Calculations with PBE+D3 in CP2K gave the maximum zone-centre phonon frequency without LO shift and Young's modulus of 7 crystals that contain bromine, which are collected in this table.

```json
[
  {"crystal": "Bi4PBrO4", "structure": "C2/m", "max. phonon at Γ, no LO shift (cm⁻¹)": 467, "Young's modulus (GPa)": 80.7},
  {"crystal": "LiAgBrCl", "structure": "P4/mmm", "max. phonon at Γ, no LO shift (cm⁻¹)": 164, "Young's modulus (GPa)": 36.3},
  {"crystal": "AgBr", "structure": "rock salt", "max. phonon at Γ, no LO shift (cm⁻¹)": 74, "Young's modulus (GPa)": 26.3},
  {"crystal": "ZnSnBr6", "structure": "R3", "max. phonon at Γ, no LO shift (cm⁻¹)": 215, "Young's modulus (GPa)": 24.7},
  {"crystal": "K2IBr", "structure": "P4/mmm", "max. phonon at Γ, no LO shift (cm⁻¹)": 138, "Young's modulus (GPa)": 16.8},
  {"crystal": "SnPbBr6", "structure": "R3", "max. phonon at Γ, no LO shift (cm⁻¹)": 187, "Young's modulus (GPa)": 15.1},
  {"crystal": "CdHgBr4", "structure": "P-4m2", "max. phonon at Γ, no LO shift (cm⁻¹)": 195, "Young's modulus (GPa)": 10.3}
]
```

The Young's modulus and the maximum zone-centre phonon frequency without LO shift appeared unrelated across the table. No crystal in the table had a maximum zone-centre phonon frequency without LO shift above that of Bi4PBrO4, which was 467 cm⁻¹, or below that of AgBr, which was 74 cm⁻¹.